# Table of mean nearest-neighbour distance, formation energy and net spin moment per atom for crystals that contain nickel

The following mean nearest-neighbour distance, formation energy and net spin moment per atom of 11 crystals that contain nickel come from calculations I ran in VASP 6.6.1 with r2SCAN.

| crystal | structure | mean nearest-neighbour distance (Å) | formation energy (eV/atom) | net moment per atom (μB) |
|---|---|---|---|---|
| BaNi4O8 | R-3m | 1.95 | -1.392 | 0.14 |
| Ta2NiO6 | Cmmm | 1.95 | -2.670 | 0.22 |
| NiWPb2O6 | I4/m | 2.08 | -1.728 | 0.20 |
| Co6NiPd | Pmm2 | 2.46 | 0.021 | 1.49 |
| Fe2Ni9Pt | Cmmm | 2.47 | -0.096 | 1.07 |
| Fe5Ni4 | I4/mmm | 2.47 | -0.028 | 1.88 |
| Mn4Fe8CoNi3 | I4mm | 2.47 | -0.055 | 2.50 |
| Fe3CoNi6Pt2 | Pm | 2.51 | -0.141 | 1.31 |
| CrFeNiPt | Pmm2 | 2.51 | -0.169 | 0.01 |
| CoNiMo2 | P3m1 | 2.54 | 0.300 | 0.39 |
| In3Co3Ni2Pd4 | P3m1 | 2.59 | -0.130 | 0.53 |

CoNiMo2 has the highest formation energy in the table, at 0.300 eV/atom, and Ta2NiO6 the lowest, at -2.670 eV/atom. Where the net spin moment per atom is larger, the formation energy tends to be higher too.

The tendency does not hold for Ta2NiO6 and CrFeNiPt. Although Ta2NiO6 has the larger net spin moment per atom, 0.22 μB compared with 0.01 μB, its formation energy of -2.670 eV/atom is lower than the -0.169 eV/atom of CrFeNiPt. Among the 3 entries that contain oxygen, the formation energy averages -1.930 eV/atom. The remaining crystals average -0.037 eV/atom.